Table of minimum direct gap, effective hole mass and volume per atom for crystals of space group P-6m2

Each row is one of 16 crystals of space group P-6m2. The columns hold minimum direct gap, effective hole mass and volume per atom. The values come from r2SCAN calculations run in VASP.

| crystal | minimum direct gap (eV) | hole mass (mₑ) | volume per atom (Å³) |
|---|---|---|---|
| Ca3ZnO4 | 2.79 | 2.0 | 15.333 |
| Sc2AlInO6 | 3.26 | 1.4 | 11.758 |
| BeAl2P2S | 1.35 | 0.4 | 18.587 |
| Ca2PBr | 1.77 | 1.0 | 31.747 |
| Sc5InN6 | 1.77 | 0.3 | 13.710 |
| La2HfN2O2 | 1.79 | 0.6 | 16.052 |
| Sc2ZrS2N2 | 1.10 | 0.3 | 17.010 |
| LuSc2AlO6 | 4.11 | 1.2 | 12.047 |
| Mg4As2Se | 1.16 | 0.5 | 27.124 |
| Ag2SiPbO4 | 1.98 | 1.3 | 15.463 |
| La2LuAlO6 | 4.02 | 2.2 | 14.891 |
| SrTi2PbO6 | 2.09 | 2.3 | 13.527 |
| CsZnP | 1.20 | 0.3 | 28.248 |
| NaLiB2C2 | 1.52 | 0.6 | 8.498 |
| Y2ScAlO6 | 3.59 | 1.5 | 12.689 |
| SrCaPt2O6 | 2.26 | 1.7 | 13.693 |

The minimum direct gap ranges from 1.10 eV for Sc2ZrS2N2 to 4.11 eV for LuSc2AlO6. Crystals with a larger minimum direct gap mostly have a larger effective hole mass as well. LuSc2AlO6 and SrTi2PbO6 are one exception to this. The minimum direct gap of LuSc2AlO6 is larger (4.11 eV against 2.09 eV). Its effective hole mass is smaller (1.2 mₑ against 2.3 mₑ).